# Results for crystals with the Heusler structure: Fermi velocity and lattice parameter a

Using SIESTA 5.4.2 at the AM05 level, we obtain the Fermi velocity and lattice parameter a of 13 crystals with the Heusler structure, listed in the table.

| crystal | mean Fermi velocity (×10⁵ m/s) | a (Å) |
|---|---|---|
| Ti2CuMo | 3.730 | 6.15 |
| Ni2CuSn | 6.090 | 5.91 |
| Al2CuRh | 8.486 | 5.95 |
| Cu2AgGe | 10.430 | 6.07 |
| CaCdAu2 | 9.595 | 6.86 |
| HfInCu2 | 7.397 | 6.31 |
| MgCu2Ge | 7.409 | 6.09 |
| Ti2RuMo | 4.851 | 6.17 |
| Ti2NiMo | 3.490 | 6.08 |
| LiCu2Ge | 10.864 | 5.80 |
| TiZn2Pd | 3.164 | 6.05 |
| MnCo2Si | 4.901 | 5.56 |
| ZnCu2Ge | 8.654 | 5.96 |

The largest value of the lattice parameter a belongs to CaCdAu2 (6.86 Å) and the smallest to MnCo2Si (5.56 Å). In this table the Fermi velocity and the lattice parameter a show no clear relation.